The band gaps shown in the table for 11 crystals of space group Pmc2_1 are not measured but computed, using HSE06@PBE as implemented in GPAW. Before these calculations, the crystal structures had been relaxed with a different method, namely PBE. Mean atomic mass is included for comparison, but it comes from the formula and not from the calculations.

```
crystal    band gap (eV)  mean atomic mass (u)
BiSbTe3            0.751                   143
BiSbSe3            1.294                   114
GaAlSb2            0.952                    85
Ga2AsP             1.627                    61
TaGaO4             4.732                    52
SiGe               1.077                    50
Ga3InN4            1.964                    48
HfSiO4             6.391                    45
MgZnSn2O6          2.994                    42
SrF2               8.153                    42
MgZnGe2O6          3.826                    33
```

As a tendency, the crystals whose mean atomic mass is higher show a smaller band gap, even if a few do not fit. Ga2AsP and SiGe run against this tendency. Ga2AsP has the higher mean atomic mass (61 u against 50 u), while its band gap of 1.627 eV is larger than the 1.077 eV of SiGe. The band gap ranges from 0.751 eV for BiSbTe3 up to 8.153 eV for SrF2, so these two crystals mark the smallest and the largest band gap in the table. Among the crystals in the table, 3 contain antimony. Their mean band gap is 0.999 eV, whereas the mean for the others is 3.845 eV.